The values of mean nearest-neighbour distance, effective electron mass and band gap shown here for 9 crystals that contain carbon come from PBEsol+D3(BJ) calculations carried out in SIESTA 5.4.2.

```
crystal           mean nearest-neighbour distance (Å)  electron mass (mₑ)  band gap (eV)
PH13C16O2 (P-1)                                  1.22                1.57           1.01
CsCdCO3F (P-6m2)                                 1.84                0.38           1.63
NaCdCO3F (P-6m2)                                 1.73                0.42           2.26
BaCdC2O6 (R-3m)                                  1.56                0.64           2.66
LiC (Immm)                                       1.72                0.52           2.84
BaZnC2O6 (R-3m)                                  1.54                0.67           3.03
ZnCdC2O6 (R-3)                                   1.48                0.70           3.41
ZnCO3 (R-3c)                                     1.46                0.67           3.75
BaCaC2O6 (R-3m)                                  1.56                0.73           4.30
```

A larger mean nearest-neighbour distance tends to go with a smaller effective electron mass, although not in every case. Comparing BaCaC2O6 and ZnCO3 shows an exception. The mean nearest-neighbour distance is larger for BaCaC2O6 (1.56 Å) than for ZnCO3 (1.46 Å). The effective electron mass, however, is larger for BaCaC2O6 (0.73 mₑ) than for ZnCO3 (0.67 mₑ). PH13C16O2 has the largest effective electron mass in the table, at 1.57 mₑ, while CsCdCO3F has the smallest effective electron mass, at 0.38 mₑ. The mean effective electron mass is 0.54 mₑ for the 4 crystals that contain cadmium and 0.83 mₑ for all the others.